**Point defects in crystals that contain cadmium: maximum gap near the Fermi level and change in volume per atom**

Entries: 7 point defects in crystals that contain cadmium. For each, maximum gap near the Fermi level and change in volume per atom as calculated with vdW-DF-cx (SIESTA).

| crystal | crystal structure | defect | max. gap near the Fermi level (eV) | change in volume (%) |
|---|---|---|---|---|
| Cd2TeSe | R3m | S-doped, cell of 28 atoms | 0.20 | -0.97 |
| CaCd2P2 | P-3m1 | 25% S | 0.29 | 1.57 |
| Cd4SiGeO8 | P3m1 | 12.5% F | 0.54 | 3.55 |
| Zn4CdSe2S3 | R3m | As-doped, cell of 30 atoms | 1.06 | -0.26 |
| CdS | wurtzite | Cl-doped, cell of 36 atoms | 1.20 | 1.80 |
| CdI2 | P3m1 | 16.7% Se | 1.47 | -5.75 |
| ZnCd3S4 | P-43m | Li-doped, cell of 32 atoms | 1.52 | 0.04 |

Change in volume per atom versus maximum gap near the Fermi level: no discernible pattern. Range of change in volume per atom: from -5.75 % for CdI2 with 16.7% Se to 3.55 % for Cd4SiGeO8 with 12.5% F.